The table below lists maximum gap near the Fermi level and change in volume per atom for 11 point defects in crystals that contain oxygen, all calculated at the B3LYP level with the unnamed code.

| crystal | crystal structure | defect | max. gap near the Fermi level (eV) | change in volume (%) |
|---|---|---|---|---|
| SrTiO3 | I4/mcm | Se-doped, cell of 40 atoms | 3.2 | 7.8 |
| TiO2 | Pnma | In-doped, cell of 24 atoms | 2.4 | 5.5 |
| Al4Bi2O9 | Pbam | S-doped, cell of 30 atoms | 4.0 | 4.5 |
| Ca3SiO | Imma | 8.33% S | 1.3 | 3.0 |
| MgGeO3 | R-3 | Au-doped, cell of 40 atoms | 2.3 | 2.9 |
| Sr2GeO4 | Ama2 | Ba-doped, cell of 28 atoms | 5.3 | 1.9 |
| SrSc2O4 | Cmcm | Lu-doped, cell of 42 atoms | 4.8 | 1.1 |
| GaInO3 | P6_3/mmc | 7.14% Al | 3.4 | -0.4 |
| Ca3SnO | Pm-3m | Ge-doped, cell of 40 atoms | 0.9 | -0.8 |
| In2Ge2O7 | Fd-3m | Si-doped, cell of 44 atoms | 3.1 | -1.2 |
| SnO2 | Pa-3 | Mn-doped, cell of 48 atoms | 2.8 | -1.5 |

At 5.3 eV, the maximum gap near the Fermi level of Ba-doped Sr2GeO4 is the largest in the set, while Ge-doped Ca3SnO comes lowest with 0.9 eV. Here, change in volume per atom seems unrelated to maximum gap near the Fermi level.